### The formation energy, maximum zone-centre phonon frequency without LO shift and elastic constant C13 of crystals of space group R-3m that contain selenium

Calculations with rev-vdW-DF2, performed in VASP 6.6.1, provide the formation energy, maximum zone-centre phonon frequency without LO shift and elastic constant C13 of 6 crystals of space group R-3m that contain selenium, which are shown in the table. The column for mean atomic mass comes from the chemical formula alone and not from the calculations.

| crystal | formation energy (eV/atom) | max. phonon at Γ, no LO shift (cm⁻¹) | C13 (GPa) | mean atomic mass (u) |
|---|---|---|---|---|
| AlSiSe | −0.510 | 488.57 | 13.34 | 44.68 |
| MgGa2Se4 | −0.772 | 310.39 | 12.48 | 68.52 |
| As4Se3 | −0.086 | 261.37 | 31.61 | 76.66 |
| P2Te2Se | 0.090 | 314.81 | 21.39 | 79.22 |
| As2Te2Se | −0.071 | 213.73 | 23.15 | 96.80 |
| Sb4Se3 | −0.193 | 186.95 | 29.37 | 103.42 |

Crystals with a higher maximum zone-centre phonon frequency without LO shift tend to have a lower elastic constant C13, although the relation is not strict. The comparison of AlSiSe with MgGa2Se4 runs against this pattern. Although AlSiSe has a higher maximum zone-centre phonon frequency without LO shift (488.57 cm⁻¹ versus 310.39 cm⁻¹), its elastic constant C13 of 13.34 GPa is higher than that of MgGa2Se4 (12.48 GPa).